### Mean nearest-neighbour distance, density and formation energy calculated for crystals of space group P4/nmm

Below are the calculated mean nearest-neighbour distance, density and formation energy of 8 crystals of space group P4/nmm. All values come from PET-OMat-S calculations in UPET.

```
crystal   mean nearest-neighbour distance (Å)  density (g/cm³)  formation energy (eV/atom)
MnAlGe                                   2.54             5.76                      -0.226
CsLiCl2                                  2.71             2.96                      -2.048
NaAlGe                                   2.81             3.12                      -0.203
FeNi                                     2.48             8.49                      -0.022
NiIrGe                                   2.40            13.24                      -0.164
ZrCuSiAs                                 2.60             6.57                      -0.612
Zn2Sb                                    2.74             7.08                       0.118
WMo                                      2.75            14.54                      -0.006
```

In general, the density is higher where the formation energy is higher. The tendency fails for NaAlGe and ZrCuSiAs. Although NaAlGe has the higher formation energy, -0.203 eV/atom against -0.612 eV/atom, its density of 3.12 g/cm³ is lower than the 6.57 g/cm³ of ZrCuSiAs.